**Ionisation energy, surface energy and electron affinity of films with (010) faces that contain antimony**

For 7 films with (010) faces that contain antimony, the ionisation energy, surface energy and electron affinity were calculated with r2SCAN in GPAW and collected in the table below.

| crystal | crystal structure | film | ionisation energy (eV) | surface energy (J/m²) | electron affinity (eV) |
|---|---|---|---|---|---|
| Al4Sb2AsP(010) | Cm | 8.3 Å | 5.367 | 0.7 | 4.13 |
| Al2InSb3(010) | Imm2 | 13.3 Å | 4.955 | 0.6 | 4.09 |
| GaIn3Sb2As2(010) | Cm | 11.0 Å | 4.916 | 0.5 | 4.14 |
| GaAlSb2(010) | Pmc2_1 | 15.0 Å | 4.846 | 0.6 | 3.97 |
| B3SbAs2(010) | Imm2 | 15.7 Å | 4.836 | 1.6 | 4.69 |
| RuSb2(010) | Pnnm | 13.3 Å | 4.796 | 1.2 | 4.78 |
| CdSb(010) | Pbca | 4.1 Å | 4.656 | 0.3 | 3.52 |

The table showed no evident trend linking the ionisation energy to the surface energy.